# Crystals with the rock-salt structure: density, Fermi velocity, elastic constant C11 and volume per atom

Below are density, Fermi velocity, elastic constant C11 and volume per atom of 13 crystals with the rock-salt structure. All values were calculated with r2SCAN using VASP.

```
crystal  density (g/cm³)  mean Fermi velocity (×10⁵ m/s)  C11 (GPa)  volume per atom (Å³)
BiSe               8.340                            10.0        114                  28.7
TiGe               5.771                             4.0        253                  17.3
LaTe               6.472                             6.7        145                  34.2
LaS                5.577                             7.2        202                  25.5
InC                7.634                             8.0        238                  13.8
SnC                8.079                             6.5        256                  13.4
MoC                8.643                             6.1        680                  10.4
YS                 4.768                             9.0        247                  21.1
CuO                7.171                             4.7        238                   9.2
PdSe               8.489                             9.5        231                  18.1
GeSn               6.733                            13.4        144                  23.6
LuS                8.862                             9.6        288                  19.4
ScS                3.601                             7.5        254                  17.8
```

The volume per atom and the elastic constant C11 tend to move in opposite directions across the table. Compare LuS with CuO: volume per atom 19.4 Å³ and 9.2 Å³, elastic constant C11 288 GPa and 238 GPa. Here the larger volume per atom comes with the higher elastic constant C11.